The table lists surface energy, mean nearest-neighbour distance and minimum direct gap for 9 films with (100) faces, calculated with r2SCAN in VASP.

```
crystal       crystal structure    film  surface energy (J/m²)  mean nearest-neighbour distance (Å)  minimum direct gap (eV)
LiC(100)                   Immm   9.1 Å                  0.579                                 1.71                     3.80
HfO2(100)              I4_1/amd   8.0 Å                  1.199                                 1.98                     5.19
LaCuSO(100)              P4/nmm   3.9 Å                  0.835                                 2.28                     1.58
B2Te5(100)                 I4/m   7.6 Å                  0.199                                 2.34                     1.08
YClO(100)                P4/nmm   3.9 Å                  0.444                                 2.39                     5.77
MgCd2S3(100)             Pmn2_1   8.2 Å                  0.519                                 2.44                     2.62
K2S3(100)                Cmc2_1   7.2 Å                  0.285                                 2.49                     2.03
GaTlSe2(100)             I4/mcm  15.9 Å                  0.203                                 2.63                     1.03
CsAuBr3(100)             I4/mmm   3.8 Å                  0.145                                 2.69                     0.73
```

CsAuBr3(100) has the largest mean nearest-neighbour distance in the table (2.69 Å), and LiC(100) has the smallest mean nearest-neighbour distance (1.71 Å). On the whole, the surface energy is lower for crystals whose mean nearest-neighbour distance is larger. An exception: MgCd2S3(100) has a larger mean nearest-neighbour distance than B2Te5(100) (2.44 Å against 2.34 Å), yet its surface energy is higher (0.519 J/m² against 0.199 J/m²).